Crystals of space group P4/mmm that contain copper: mean nearest-neighbour distance and density

For this exercise we computed the mean nearest-neighbour distance and density of 13 crystals of space group P4/mmm that contain copper with PET-MAD-S 1.6, using UPET 0.3.1, and collected the results in the following table. The mean atomic mass in the table is not a result of the calculations, since it follows directly from the chemical formula.

| crystal | mean nearest-neighbour distance (Å) | density (g/cm³) | mean atomic mass (u) |
|---|---|---|---|
| K2CuBiF6 | 2.3282 | 4.320 | 46.5 |
| Cu4BN2Cl | 1.8713 | 5.659 | 41.1 |
| Ba2LuCu3O6 | 2.0627 | 6.998 | 61.4 |
| CuMo | 2.5521 | 9.656 | 79.7 |
| Na2CuBiF6 | 2.2631 | 4.196 | 43.2 |
| Cu2RuMo | 2.5757 | 10.155 | 81.0 |
| Cs2CuBiF6 | 2.3876 | 5.611 | 65.2 |
| InCuAu2 | 2.8523 | 14.010 | 143.1 |
| NbCu2Pt | 2.6889 | 11.985 | 103.8 |
| Al4CuPt | 2.5199 | 6.089 | 61.1 |
| Rb2CuBiF6 | 2.3529 | 5.056 | 55.7 |
| Ta2Al5Cu | 2.6962 | 7.627 | 70.0 |
| Al4Cu15 | 2.5268 | 7.510 | 55.8 |

If you plot the mean atomic mass against the mean nearest-neighbour distance, most points follow a rising trend, so a larger mean nearest-neighbour distance usually means a higher mean atomic mass. Not every pair follows the trend. Compare Rb2CuBiF6 and Ba2LuCu3O6: the mean nearest-neighbour distance is 2.3529 Å for Rb2CuBiF6 and 2.0627 Å for Ba2LuCu3O6, while the mean atomic mass is 55.7 u and 61.4 u, so here the mean atomic mass is lower for the crystal whose mean nearest-neighbour distance is larger. Consider the series Na2CuBiF6 2.2631 Å, K2CuBiF6 2.3282 Å, Rb2CuBiF6 2.3529 Å, Cs2CuBiF6 2.3876 Å, in which a single element is replaced by the next one down its group. The mean nearest-neighbour distance grows at each step.